The table below lists the minimum direct gap, mean nearest-neighbour distance and surface energy of 15 films that contain arsenic, calculated with r2SCAN in the unnamed plane-wave code.

```json
[
  {"crystal": "Sr2ZnAsP(100)", "crystal structure": "Cmc2_1", "film": "8.4 Å", "minimum direct gap (eV)": 0.9, "mean nearest-neighbour distance (Å)": 2.61, "surface energy (J/m²)": 0.91},
  {"crystal": "Ba2MgAs2(100)", "crystal structure": "Cmc2_1", "film": "6.8 Å", "minimum direct gap (eV)": 0.4, "mean nearest-neighbour distance (Å)": 2.85, "surface energy (J/m²)": 0.87},
  {"crystal": "In3Sb2As(010)", "crystal structure": "Imm2", "film": "13.8 Å", "minimum direct gap (eV)": 0.6, "mean nearest-neighbour distance (Å)": 2.71, "surface energy (J/m²)": 0.44},
  {"crystal": "GaInAsP(010)", "crystal structure": "Cm", "film": "8.2 Å", "minimum direct gap (eV)": 1.8, "mean nearest-neighbour distance (Å)": 2.42, "surface energy (J/m²)": 0.55},
  {"crystal": "Al3SbAs2(11-20)", "crystal structure": "P3m1", "film": "10.3 Å", "minimum direct gap (eV)": 1.2, "mean nearest-neighbour distance (Å)": 2.47, "surface energy (J/m²)": 0.70},
  {"crystal": "GaInBiAs(11-20)", "crystal structure": "R3m", "film": "13.2 Å", "minimum direct gap (eV)": 0.5, "mean nearest-neighbour distance (Å)": 2.57, "surface energy (J/m²)": 0.46},
  {"crystal": "Y4ScAs5(100)", "crystal structure": "I4/m", "film": "9.0 Å", "minimum direct gap (eV)": 0.6, "mean nearest-neighbour distance (Å)": 2.76, "surface energy (J/m²)": 1.02},
  {"crystal": "AlGa4As5(11-20)", "crystal structure": "R3m", "film": "6.0 Å", "minimum direct gap (eV)": 0.8, "mean nearest-neighbour distance (Å)": 2.44, "surface energy (J/m²)": 0.79},
  {"crystal": "ZnInAsSe(11-20)", "crystal structure": "R3m", "film": "4.2 Å", "minimum direct gap (eV)": 2.2, "mean nearest-neighbour distance (Å)": 2.44, "surface energy (J/m²)": 0.39},
  {"crystal": "BAs(110)", "crystal structure": "zinc blende", "film": "10.2 Å", "minimum direct gap (eV)": 1.9, "mean nearest-neighbour distance (Å)": 2.04, "surface energy (J/m²)": 1.60},
  {"crystal": "KAg2AsO4(100)", "crystal structure": "I-42m", "film": "5.9 Å", "minimum direct gap (eV)": 1.3, "mean nearest-neighbour distance (Å)": 1.95, "surface energy (J/m²)": 0.39},
  {"crystal": "SrCuAs(11-20)", "crystal structure": "P6_3/mmc", "film": "6.3 Å", "minimum direct gap (eV)": 0.5, "mean nearest-neighbour distance (Å)": 2.59, "surface energy (J/m²)": 1.01},
  {"crystal": "GaIn4Sb3As2(010)", "crystal structure": "Cm", "film": "8.9 Å", "minimum direct gap (eV)": 1.1, "mean nearest-neighbour distance (Å)": 2.64, "surface energy (J/m²)": 0.44},
  {"crystal": "CdGeAs2(110)", "crystal structure": "I-42d", "film": "8.4 Å", "minimum direct gap (eV)": 1.0, "mean nearest-neighbour distance (Å)": 2.46, "surface energy (J/m²)": 0.57},
  {"crystal": "In2SbAs(110)", "crystal structure": "I-42d", "film": "13.4 Å", "minimum direct gap (eV)": 0.8, "mean nearest-neighbour distance (Å)": 2.68, "surface energy (J/m²)": 0.50}
]
```

The largest minimum direct gap in the table belongs to ZnInAsSe(11-20), at 2.2 eV, while the smallest is that of Ba2MgAs2(100), at 0.4 eV. As a general tendency, rather than a rule, the crystals with a larger mean nearest-neighbour distance are those with a smaller minimum direct gap. Compared with GaInBiAs(11-20), In2SbAs(110) has the larger mean nearest-neighbour distance (2.68 Å against 2.57 Å) and nevertheless the larger minimum direct gap (0.8 eV against 0.5 eV), contrary to the tendency.